Calculations with rigid-ion Morse, performed in LAMMPS, provide the volume per atom and Young's modulus of 15 crystals that contain titanium, which are shown in the table.

\begin{tabular}{lrr}
\hline
crystal & volume per atom (Å³) & Young's modulus (GPa) \\
\hline
Li2TiCoO4 (P-1) & 9.13 & 177.2 \\
TiSiO4 (P-42\_1m) & 9.39 & 350.6 \\
MgTiO3 (R-3) & 10.57 & 204.1 \\
TiSiSn2O8 (P-1) & 10.62 & 316.6 \\
Ti2MnZnO6 (R3) & 10.78 & 183.0 \\
TiCo2SnO6 (R3) & 11.04 & 172.9 \\
ZrTi3O8 (Cmmm) & 11.04 & 328.4 \\
Zr2TiSiO8 (Cmm2) & 11.05 & 336.1 \\
MgTiGeO5 (Amm2) & 11.19 & 209.9 \\
TiZnO3 (C2/m) & 11.43 & 205.9 \\
Sr3ZrTi2O9 (P-3m1) & 12.80 & 234.7 \\
Sr2ZrTiO6 (Fm-3m) & 13.15 & 233.9 \\
Ba2Zr2Ti3O12 (R-3) & 13.26 & 147.2 \\
Ba2TiSnO6 (P4/mmm) & 13.42 & 227.6 \\
Sr3TiO5 (I4/mcm) & 15.71 & 89.5 \\
\hline
\end{tabular}

Among the crystals in the table, Sr3TiO5 has the largest volume per atom, at 15.71 Å³, and Li2TiCoO4 the smallest, at 9.13 Å³. For the crystals listed, the Young's modulus and the volume per atom appear to vary independently of each other. Of the crystals listed, 3 contain strontium. Their mean volume per atom is 13.89 Å³, while the mean for all others is 11.08 Å³.